Table lists 12 crystals of space group I4/mmm that contain iridium with formation energy and density of states near the Fermi level, calculated with PBEsol in VASP.

| crystal | formation energy (eV/atom) | DOS within 0.2 eV of the Fermi level (states/eV per atom) |
|---|---|---|
| Ni4Ir5 | 0.078 | 1.635 |
| Pt5Ir4 | 0.080 | 1.420 |
| Co4Ir | 0.070 | 1.345 |
| RhIr3 | -0.015 | 0.996 |
| Cu3Ir | 0.158 | 0.807 |
| AlIr7 | -0.182 | 0.775 |
| VIr3 | -0.410 | 0.739 |
| TiIr3 | -0.606 | 0.730 |
| BaIr2P2 | -0.898 | 0.516 |
| Ir2Si2Ge | -0.298 | 0.368 |
| Al6Ir | -0.262 | 0.341 |
| Ni2IrSi6 | -0.510 | 0.169 |

The highest density of states near the Fermi level belongs to Ni4Ir5 (1.635 states/eV per atom) and the lowest to Ni2IrSi6 (0.169 states/eV per atom). In most rows a higher density of states near the Fermi level goes with a higher formation energy. TiIr3 vs Al6Ir: the density of states near the Fermi level of TiIr3 is higher (0.730 states/eV per atom vs 0.341 states/eV per atom), its formation energy lower (-0.606 eV/atom vs -0.262 eV/atom). Contrary to the trend. Ni4Ir5 against Cu3Ir is a further case. The density of states near the Fermi level of Ni4Ir5 is higher (1.635 states/eV per atom against 0.807 states/eV per atom), while its formation energy, at 0.078 eV/atom, is lower than the 0.158 eV/atom found for Cu3Ir.